## Calculated longitudinal speed of sound and density for crystals of space group Pm-3m

For 10 crystals of space group Pm-3m, longitudinal speed of sound and density were calculated with PET-MAD-S 1.6 in UPET 0.3.1. The table sums up what came out.

<table>
<tr><th>crystal</th><th>longitudinal speed of sound (km/s)</th><th>density (g/cm³)</th></tr>
<tr><td>Mg8Si3Ge</td><td>7.4</td><td>2.29</td></tr>
<tr><td>Ca3AsCl3</td><td>5.4</td><td>2.64</td></tr>
<tr><td>Ca3AsF3</td><td>5.7</td><td>2.71</td></tr>
<tr><td>Ca3AsBr3</td><td>4.5</td><td>3.47</td></tr>
<tr><td>BaSr3S4</td><td>5.0</td><td>3.76</td></tr>
<tr><td>Na3AgF4</td><td>4.6</td><td>3.95</td></tr>
<tr><td>Y3PbC</td><td>4.8</td><td>6.81</td></tr>
<tr><td>MgCd3O4</td><td>5.7</td><td>7.15</td></tr>
<tr><td>Th3ScAs4</td><td>4.5</td><td>8.34</td></tr>
<tr><td>Hf4CN3</td><td>5.8</td><td>13.45</td></tr>
</table>

Going down the group in the series Ca3AsF3 5.7 km/s, Ca3AsCl3 5.4 km/s, Ca3AsBr3 4.5 km/s, the longitudinal speed of sound falls at every step. There is no obvious pattern connecting longitudinal speed of sound with density in the table. Close longitudinal speed of sound values do not guarantee close density values. MgCd3O4 and Hf4CN3 sit at 5.7 km/s and 5.8 km/s for longitudinal speed of sound, but at 7.15 g/cm³ and 13.45 g/cm³ for density.